For 13 point defects in crystals that contain antimony we list here the change in volume per atom, substitution energy and distance to the site's neighbours, which were obtained from calculations with PBEsol, carried out in VASP.

| crystal | crystal structure | defect | change in volume (%) | substitution energy (eV) | mean distance to neighbours (Å) |
|---|---|---|---|---|---|
| Na3Sb | P6_3/mmc | Zn-doped, cell of 24 atoms | -0.87 | 1.374 | 3.35 |
| Sb | R-3m | Cu-doped, cell of 32 atoms | -2.64 | 1.078 | 2.82 |
| In6Sb5P | Pm | Si-doped, cell of 24 atoms | -2.21 | 1.014 | 2.61 |
| In2SbP | P-4m2 | Si-doped, cell of 32 atoms | -1.62 | 0.888 | 2.56 |
| Ga2SbAs | R3m | Hg-doped, cell of 28 atoms | 0.90 | 0.739 | 2.66 |
| Cs3Sb2Cl9 | P321 | As-doped, cell of 28 atoms | -2.31 | 0.621 | 2.51 |
| In4Sb3As | P3m1 | Sn-doped, cell of 32 atoms | 0.69 | 0.566 | 2.80 |
| GaIn2SbAs2 | P3m1 | Sn-doped, cell of 24 atoms | 1.28 | 0.526 | 2.66 |
| Rb2SbCl6 | Fm-3m | Br-doped, cell of 36 atoms | 0.89 | 0.220 | 2.68 |
| AlIn2Sb2As | P3m1 | Mg-doped, +2% biaxial strain in the (0001) plane, cell of 24 atoms | 0.44 | 0.145 | 2.74 |
| AlSb | zinc blende | In-doped, cell of 32 atoms | 1.00 | 0.110 | 2.80 |
| InSb | zinc blende | Al-doped, cell of 32 atoms | -1.04 | -0.023 | 2.70 |
| CaLiSb | P4/nmm | Se-doped, +1% biaxial strain in the (001) plane, cell of 24 atoms | -1.12 | -0.435 | 3.05 |

Of the crystals listed, Zn-doped Na3Sb has the largest distance to the site's neighbours, 3.35 Å, and As-doped Cs3Sb2Cl9 the smallest, at 2.51 Å. If one sets the distance to the site's neighbours against the substitution energy, no consistent pattern emerges for these crystals.